Calculated mean nearest-neighbour distance, bulk modulus, formation energy and Young's modulus of crystals of space group P-62m

Listed below are the mean nearest-neighbour distance, bulk modulus, formation energy and Young's modulus of 7 crystals of space group P-62m. All values are calculated, with PBEsol as the method and the unnamed code as the program.

| crystal | mean nearest-neighbour distance (Å) | bulk modulus (GPa) | formation energy (eV/atom) | Young's modulus (GPa) |
|---|---|---|---|---|
| ThK2F6 | 2.396 | 47 | -3.62 | 53 |
| ThRb2F6 | 2.431 | 45 | -3.60 | 50 |
| ThCs2F6 | 2.474 | 44 | -3.60 | 46 |
| ThNa2F6 | 2.272 | 55 | -3.55 | 60 |
| Hf2NbMo3N6 | 2.185 | 329 | -1.02 | 507 |
| TiRuGe | 2.516 | 203 | -0.67 | 220 |
| Zr3Al3NiCu2 | 2.558 | 138 | -0.55 | 193 |

The ranking by bulk modulus coincides completely with the ranking by Young's modulus.